### Computed density and mean nearest-neighbour distance of crystals of space group I-42d

For 14 crystals of space group I-42d, the density and mean nearest-neighbour distance given here were computed at the PET-OMAD-S level using UPET 0.3.1.

```
crystal  density (g/cm³)  mean nearest-neighbour distance (Å)
Hg2TeSe              8.0                                 2.71
GaInSb2              5.7                                 2.69
ZnSiBi2              7.0                                 2.69
In2SbAs              5.7                                 2.69
MgSiSb2              4.1                                 2.64
Mg2TeSe              3.6                                 2.63
ZnSiSb2              5.2                                 2.60
SiSnAs2              5.1                                 2.49
InAuS2               6.6                                 2.48
GaInP2               4.5                                 2.41
ZnSiAs2              4.7                                 2.39
LiAlS2               2.1                                 2.30
ZnSiP2               3.4                                 2.28
BeSnP2               4.0                                 2.26
```

The highest density in the table belongs to Hg2TeSe (8.0 g/cm³), and the lowest to LiAlS2 (2.1 g/cm³). A larger mean nearest-neighbour distance usually goes with a higher density in this table.

MgSiSb2 and InAuS2 run counter to this tendency. MgSiSb2 has the larger mean nearest-neighbour distance of the two, 2.64 Å against 2.48 Å, but a lower density, 4.1 g/cm³ against 6.6 g/cm³. The series ZnSiP2 3.4 g/cm³, ZnSiAs2 4.7 g/cm³, ZnSiSb2 5.2 g/cm³, ZnSiBi2 7.0 g/cm³ shows the density increasing steadily as one element moves down its group.